We start from a table of 13 crystals that contain rhodium. The columns give the density and volume per atom, which were obtained from optB88-vdW calculations run in VASP 6.6.1. One column is different: the mean atomic mass is simply taken from the formula of each crystal.

```
crystal	structure	density (g/cm³)	volume per atom (Å³)	mean atomic mass (u)
Li2InRhO4	P-3m1	4.8	12.81	36.95
Li2GaRh	F-43m	5.8	13.35	46.63
Li4AlGaRh2	P-4m2	5.1	13.36	41.29
AlRh	CsCl type	8.0	13.51	64.95
GaRh5P	P4/mmm	10.2	14.29	87.89
Al2CuRh	P3m1	6.3	14.43	55.10
CuAgRhIr	P3m1	13.2	14.66	116.64
Pt2Rh	I4/mmm	18.0	15.18	164.36
Ga3Rh	Cu3Au type	8.4	15.49	78.02
Ta3Rh	Pm-3n	15.6	17.18	161.44
Ta3Rh	Cu3Au type	15.6	17.24	161.44
YRh	CsCl type	8.0	20.01	95.91
In3Rh	Cu3Au type	9.0	20.68	111.84
```

Comparing the columns, crystals with a higher mean atomic mass mostly have a larger volume per atom as well. Compare Pt2Rh and YRh. Pt2Rh has the higher mean atomic mass, 164.36 u against 95.91 u. But its volume per atom, 15.18 Å³, is smaller than the 20.01 Å³ of YRh. The 3 crystals that contain lithium have a mean volume per atom of 13.17 Å³. For the others, the mean is 16.27 Å³.